### Calculated lattice parameter a, shear modulus and longitudinal speed of sound for crystals with the fcc structure

For 10 crystals with the fcc structure we calculated lattice parameter a, shear modulus and longitudinal speed of sound with MACE-MPA-0, using MACE, and collected the results in the table.

| crystal | a (Å) | shear modulus (GPa) | longitudinal speed of sound (km/s) |
|---|---|---|---|
| Co | 3.520 | 106 | 6.22 |
| Ir | 3.857 | 228 | 5.81 |
| Tc | 3.888 | 81 | 5.85 |
| Pd | 3.960 | 46 | 4.21 |
| Ag | 4.162 | 26 | 3.44 |
| Au | 4.167 | 19 | 2.98 |
| Hf | 4.464 | 30 | 3.36 |
| Mg | 4.508 | 15 | 5.54 |
| Pm | 5.171 | 22 | 2.97 |
| La | 5.281 | 17 | 2.69 |

The longitudinal speed of sound and the lattice parameter a tend to move in opposite directions: a higher longitudinal speed of sound usually comes with a smaller lattice parameter a. Compare Mg with Ag. With 5.54 km/s, Mg has a higher longitudinal speed of sound than Ag (3.44 km/s), and still its lattice parameter a of 4.508 Å is larger than that of Ag, which is 4.162 Å.

A close match in longitudinal speed of sound does not mean a close lattice parameter a: Au (2.98 km/s, 4.167 Å) and Pm (2.97 km/s, 5.171 Å) show this. The longitudinal speed of sound ranges from 2.69 km/s for La up to 6.22 km/s for Co.